Calculated density and volume per atom for 9 crystals that contain zirconium (PET-OMat-S+D3(BJ), UPET 0.3.1). Unlike the other columns, the mean atomic mass follows from the formula alone.

```
crystal              mean atomic mass (u)  density (g/cm³)  volume per atom (Å³)
Zr3Si6Ge3N16 (P1)                    31.6             4.24                12.373
ZrHf3S8 (P-3m1)                      73.6             5.66                21.577
ZrTiCo2Sb2 (P-4m2)                   83.4             7.98                17.356
ZrTiCo2As2 (P-4m2)                   67.8             7.45                15.110
ZrHfSi2O8 (Amm2)                     37.8             5.64                11.130
Ba2ZrTiO6 (P4/mmm)                   51.0             6.10                13.882
ZrHfSe4 (P2/m)                       97.6             6.66                24.323
ZrHf3Se8 (C2/m)                     104.9             7.17                24.292
Cs4ZrHfI8Br4 (C2/m)                 118.7             4.78                41.209
```

On the whole, crystals with a higher mean atomic mass also have a larger volume per atom, though not without exception. The trend fails for ZrTiCo2Sb2 and ZrHf3S8. Although the mean atomic mass of ZrTiCo2Sb2 is higher (83.4 u, against 73.6 u), its volume per atom is smaller, at 17.356 Å³ against 21.577 Å³. Range of volume per atom: from 11.130 Å³ for ZrHfSi2O8 up to 41.209 Å³ for Cs4ZrHfI8Br4.